With rSCAN in VASP, the maximum atomic spin moment and gap between filled and empty levels were calculated for 11 point defects in crystals that contain oxygen. The results are listed in the table. A separate method, PBEsol, was used earlier to relax the structures.

| crystal | crystal structure | defect | max. spin moment of an atom (μB) | gap between filled and empty levels (eV) |
|---|---|---|---|---|
| Li2MnSiO4 | I-42m | O vacancy (site 2 of 2), cell of 31 atoms | 4.5 | 2.31 |
| LaN3O6 | R3m | 16.7% C | 0.3 | 1.58 |
| TaNbO5 | Pmc2_1 | N-doped, cell of 28 atoms | 0.5 | 1.35 |
| GaAgO2 | R-3m | O interstitial, cell of 29 atoms | 0.6 | 0.55 |
| TiPbBi2O6 | R3 | Li interstitial, cell of 31 atoms | 0.2 | 0.52 |
| PdSeO4 | C2/c | 25% Ag | 0.4 | 0.40 |
| MgZn4O5 | Cm | N-doped, cell of 30 atoms | 0.4 | 0.11 |
| Si3Bi2O9 | P6_3/m | Pb-doped, cell of 28 atoms | 0.2 | 0.04 |
| HfTi3O8 | Immm | Ti vacancy (site 1 of 2), cell of 35 atoms | 0.5 | 0.00 |
| BaLi2Ta2O7 | I4/mmm | Ta vacancy, cell of 23 atoms | 0.9 | 0.00 |
| Li2TaNbO6 | R3 | Mo-doped, cell of 40 atoms | 0.7 | 0.00 |

No clear tendency links the maximum atomic spin moment to the gap between filled and empty levels in these data. Averaged over the 3 crystals that contain lithium, the maximum atomic spin moment is 2.0 μB. Averaged over the others, it is 0.4 μB.